For 10 crystals that contain potassium, the table gives the minimum direct gaps as calculated with PBEsol0 in VASP 6.6.1. Structural relaxation was carried out beforehand with PBE. The mean atomic mass follows from the formula and is not a calculated result.

| crystal | minimum direct gap (eV) | mean atomic mass (u) |
|---|---|---|
| K2NaNb3Se9 (P3m1) | 1.546 | 72.71 |
| K2NaNb3S9 (P3m1) | 1.992 | 44.56 |
| KNbCu2Se4 (Ama2) | 3.025 | 71.87 |
| K2Te (antifluorite) | 3.524 | 68.60 |
| K4SnS4 (P-43m) | 3.574 | 44.82 |
| K2Se (antifluorite) | 3.677 | 52.39 |
| K2S (antifluorite) | 4.062 | 36.75 |
| KSbN2O8 (R-3) | 4.641 | 26.41 |
| K2NaNb3O9 (P3m1) | 4.675 | 34.93 |
| KNbO3 (R3m) | 5.414 | 36.00 |

The crystals with a larger minimum direct gap mostly have a lower mean atomic mass. K2Te runs against this tendency: its minimum direct gap is larger than that of K2NaNb3S9 (3.524 eV vs. 1.992 eV), but its mean atomic mass is higher (68.60 u vs. 44.56 u). Likewise, KNbO3 has a larger minimum direct gap than KSbN2O8 (5.414 eV vs. 4.641 eV) but a higher mean atomic mass (36.00 u vs. 26.41 u). Nearly equal minimum direct gap does not imply similar mean atomic mass: K2Te and K4SnS4 have 3.524 eV and 3.574 eV, but 68.60 u and 44.82 u.

Not all of these crystals are necessarily accessible in practice. Some exist only on paper, and the calculations do not settle this.